The values in the table are computed ones: the work function and surface energy of 12 films that contain niobium, from PBEsol runs in the unnamed code.

```json
[
  {"crystal": "TaNb3C4(11-20)", "crystal structure": "R-3m", "film": "4.7 Å", "work function (eV)": 4.103, "surface energy (J/m²)": 3.569},
  {"crystal": "Zr3NbC2N2(11-20)", "crystal structure": "R-3m", "film": "4.8 Å", "work function (eV)": 3.353, "surface energy (J/m²)": 3.304},
  {"crystal": "TaNb4Mo5(110)", "crystal structure": "P4/mmm", "film": "9.0 Å", "work function (eV)": 4.548, "surface energy (J/m²)": 2.858},
  {"crystal": "Ta4NbC4(001)", "crystal structure": "I4/m", "film": "4.4 Å", "work function (eV)": 3.537, "surface energy (J/m²)": 2.279},
  {"crystal": "NbNiSi(110)", "crystal structure": "half-Heusler", "film": "6.0 Å", "work function (eV)": 4.586, "surface energy (J/m²)": 2.121},
  {"crystal": "Nb5CN4(110)", "crystal structure": "I4/m", "film": "19.7 Å", "work function (eV)": 3.274, "surface energy (J/m²)": 1.813},
  {"crystal": "TiNbC2(110)", "crystal structure": "P4/mmm", "film": "8.8 Å", "work function (eV)": 3.918, "surface energy (J/m²)": 1.682},
  {"crystal": "TiNbGe4(110)", "crystal structure": "F222", "film": "6.5 Å", "work function (eV)": 4.442, "surface energy (J/m²)": 1.614},
  {"crystal": "NbWO4(010)", "crystal structure": "Cmmm", "film": "3.5 Å", "work function (eV)": 5.110, "surface energy (J/m²)": 1.408},
  {"crystal": "NbSn2(010)", "crystal structure": "Fddd", "film": "9.8 Å", "work function (eV)": 3.987, "surface energy (J/m²)": 1.314},
  {"crystal": "Nb2Cu3O8(001)", "crystal structure": "P-1", "film": "17.3 Å", "work function (eV)": 6.929, "surface energy (J/m²)": 0.920},
  {"crystal": "LiNb2O5(010)", "crystal structure": "Pmmn", "film": "12.1 Å", "work function (eV)": 3.387, "surface energy (J/m²)": 0.850}
]
```

The surface energy spans the range from 0.850 J/m² for LiNb2O5(010) to 3.569 J/m² for TaNb3C4(11-20). Knowing the surface energy of a crystal in this table tells you little about its work function. Averaged over the 3 crystals that contain tantalum, the surface energy is 2.902 J/m². For the remaining crystals the average is 1.670 J/m².